## Results for lithium vacancies: outward shift of the neighbours and defect formation energy

Calculations with PBE in VASP 6.6.1 gave the outward shift of the neighbours and defect formation energy of 10 lithium vacancies. These values are collected in the table.

\begin{tabular}{lrrrr}
\hline
crystal & crystal structure & defect & mean outward shift of neighbours (Å) & defect formation energy (eV) \\
\hline
Li3CoN2 & Ibam & Li vacancy (next to 1 Co, 5 Li and 4 N), cell of 23 atoms & -0.09 & 0.726 \\
LiAlAg2 & Heusler & Li vacancy, cell of 31 atoms & -0.07 & 1.325 \\
LiGa4Ru & P4/mmm & Li vacancy, cell of 23 atoms & -0.06 & 0.964 \\
Li3YBi2 & P-3m1 & Li vacancy (14-fold site), cell of 35 atoms & -0.04 & 0.772 \\
LiMg & Amm2 & Li vacancy, −1.5\% biaxial strain in the (10-10) plane, cell of 31 atoms & -0.01 & 0.818 \\
LiPd2Sb & Heusler & Li vacancy, cell of 31 atoms & -0.01 & 1.452 \\
Li4ZnCd3As4 & P-43m & Li vacancy (4-fold site), cell of 23 atoms & 0.01 & 1.593 \\
LiNbSO & Pmm2 & Li vacancy, cell of 31 atoms & 0.09 & 1.245 \\
Li2TaNbO6 & R3 & Li vacancy (site 1 of 2), cell of 39 atoms & 0.11 & 4.971 \\
Li2O & antifluorite & Li vacancy, cell of 47 atoms & 0.13 & 3.439 \\
\hline
\end{tabular}

In defect formation energy, the Li vacancy in Li2TaNbO6 leads the table with 4.971 eV. The Li vacancy in Li3CoN2 comes last with 0.726 eV. Where the defect formation energy is higher, the outward shift of the neighbours is mostly larger too. The Li vacancy in LiAlAg2 is an exception. Its defect formation energy is higher than that of the Li vacancy in LiMg, 1.325 eV against 0.818 eV. Yet its outward shift of the neighbours is smaller, -0.07 Å against -0.01 Å. Another counterexample is the Li vacancy in LiPd2Sb compared with the Li vacancy in LiNbSO. The Li vacancy in LiPd2Sb has the higher defect formation energy (1.452 eV vs. 1.245 eV). Its outward shift of the neighbours is smaller (-0.01 Å vs. 0.09 Å). The crystals that contain oxygen number 3. They have a mean defect formation energy of 3.218 eV. For the rest it is 1.093 eV. The defects are neutral. Their energies are for atoms exchanged with the pure elements.